Results of a calculation of band gaps for crystals of four elements

We calculated the band gaps of 6 crystals of four elements with PBE as implemented in FLEUR, and the table that follows reports the values obtained. As a preliminary step, the crystal structures had been relaxed with PBEsol, and these structures were then used unchanged. The column giving the mean atomic mass is determined by the formula of each crystal rather than by the calculations.

```
crystal,structure,mean atomic mass (u),band gap (eV)
CoNi2Cu2Pt,P3m1,83.1,0.0
Lu2CoRu5B4,Cmmm,79.8,0.0
LiSbSO,R3m,44.2,1.5
Rb2InAgCl6,Fm-3m,60.6,0.9
HfTiNbN3,Cmmm,60.2,0.0
Sr2MgWO6,I4/m,47.9,3.1
```

As a rule, though not without exceptions, the crystals with a higher mean atomic mass are those with a smaller band gap. Not all crystals follow the trend, as Rb2InAgCl6 and HfTiNbN3 show. The mean atomic mass is higher for Rb2InAgCl6 (60.6 u versus 60.2 u), but the band gap of Rb2InAgCl6, 0.9 eV, is larger than that of HfTiNbN3, 0.0 eV. As a rule, PBE underestimates band gaps compared with measurement. It should be kept in mind that such calculations cannot tell whether each of these crystals can be made, and several are known only on paper.